# Density of states near the Fermi level and net spin moment per atom for a set of crystals of three elements

We calculated the density of states near the Fermi level and net spin moment per atom of 13 crystals of three elements with LDA (VWN). The runs were done in FLEUR. The table shows the results. Before these calculations, the structures were relaxed with PBE. The mean atomic mass is not a calculated result. It follows from the formula.

```
crystal   structure  mean atomic mass (u)  DOS within 0.2 eV of the Fermi level (states/eV per atom)  net moment per atom (μB)
Fe2CoRh        Cmcm                  68.4                                                        1.0                       2.1
MnFeO2     I4_1/amd                  35.7                                                        0.8                       2.1
Fe4Co3Ni       Cmmm                  57.4                                                        1.1                       2.1
Mn2ZnAu      P4/mmm                  93.1                                                        0.7                       1.8
MnAlAu2     Heusler                 119.0                                                        0.4                       1.0
LaMnCu         Imma                  85.8                                                        1.4                       0.8
CrWN2          P3m1                  66.0                                                        0.5                       0.4
Y2Al3Fe        R-3m                  52.4                                                        0.9                       0.3
Al2CoCu2        R3m                  48.0                                                        0.7                       0.2
Mn2AlB2        Cmmm                  31.7                                                        0.7                       0.1
AlCo4Si       P-6m2                  48.5                                                        1.4                       0.0
NbVMn          Imma                  66.3                                                        1.2                       0.0
Al2CoCu      P4/mmm                  44.1                                                        0.5                       0.0
```

CrWN2 and NbVMn have nearly the same mean atomic mass, 66.0 u and 66.3 u. Their density of states near the Fermi level differs clearly: 0.5 states/eV per atom against 1.2 states/eV per atom. In this table, the density of states near the Fermi level does not follow the mean atomic mass in any clear way.